We look at 8 point defects in crystals that contain oxygen. Their change in volume per atom and distance to the site's neighbours were calculated with MACE-MPA-0+D3(BJ). The code was MACE.

<table>
<tr><th>crystal</th><th>crystal structure</th><th>defect</th><th>change in volume (%)</th><th>mean distance to neighbours (Å)</th></tr>
<tr><td>Ta2O5</td><td>C2/c</td><td>5% N</td><td>0.965</td><td>1.9059</td></tr>
<tr><td>Na2WSnO6</td><td>R-3</td><td>Nb-doped, cell of 40 atoms</td><td>0.807</td><td>1.9973</td></tr>
<tr><td>ZnGeO3</td><td>R-3</td><td>Sb-doped, cell of 40 atoms</td><td>2.169</td><td>2.0065</td></tr>
<tr><td>SrCu2O2</td><td>I4_1/amd</td><td>12.5% Co</td><td>0.507</td><td>1.8551</td></tr>
<tr><td>NbCuO3</td><td>R-3c</td><td>Zr-doped, cell of 40 atoms</td><td>0.762</td><td>2.1214</td></tr>
<tr><td>ZrO2</td><td>P4_2/nmc</td><td>Mn-doped, cell of 24 atoms</td><td>0.381</td><td>1.9499</td></tr>
<tr><td>In2Ge2O7</td><td>C2/m</td><td>25% Si</td><td>-2.354</td><td>1.6487</td></tr>
<tr><td>Mg2ZnCdO4</td><td>Cmmm</td><td>12.5% F, −2% biaxial strain in the (110) plane</td><td>3.136</td><td>2.2842</td></tr>
</table>

Crystals with a larger distance to the site's neighbours mostly have a larger change in volume per atom as well. Compare Zr-doped NbCuO3 with Ta2O5 with 5% N. Zr-doped NbCuO3 has the larger distance to the site's neighbours: 2.1214 Å against 1.9059 Å. Its change in volume per atom is smaller, though: 0.762 % against 0.965 %. Mg2ZnCdO4 with 12.5% F has the largest change in volume per atom, at 3.136 %. In2Ge2O7 with 25% Si has the smallest, at -2.354 %.